# Table: volume per atom and elastic constant C12 for crystals of space group Pm-3m

Here we collect 9 crystals of space group Pm-3m and their volume per atom and elastic constant C12. Every value was calculated with LDA, using VASP.

```
crystal,volume per atom (Å³),C12 (GPa)
Hf3TaC4,11.6,125.3
YAl3N4,10.1,130.0
YIn3N4,12.8,117.5
InBi3N4,15.3,85.9
RhRu3N,12.1,191.5
NbO,12.3,108.3
ScHg3C,19.3,73.9
Al3InN4,9.4,169.0
YGa3N4,10.8,148.4
```

On the whole, the elastic constant C12 and the volume per atom move in opposite directions: a higher elastic constant C12 tends to come with a smaller volume per atom. RhRu3N and YAl3N4 go the other way. Although the elastic constant C12 of RhRu3N (191.5 GPa) is higher than that of YAl3N4 (130.0 GPa), the volume per atom of RhRu3N (12.1 Å³) is larger than that of YAl3N4 (10.1 Å³). Replacing one element by the next one down its group does not shift the elastic constant C12 consistently (YAl3N4 130.0 GPa, YGa3N4 148.4 GPa, YIn3N4 117.5 GPa). In terms of elastic constant C12, ScHg3C sits at the low end with 73.9 GPa and RhRu3N at the high end with 191.5 GPa.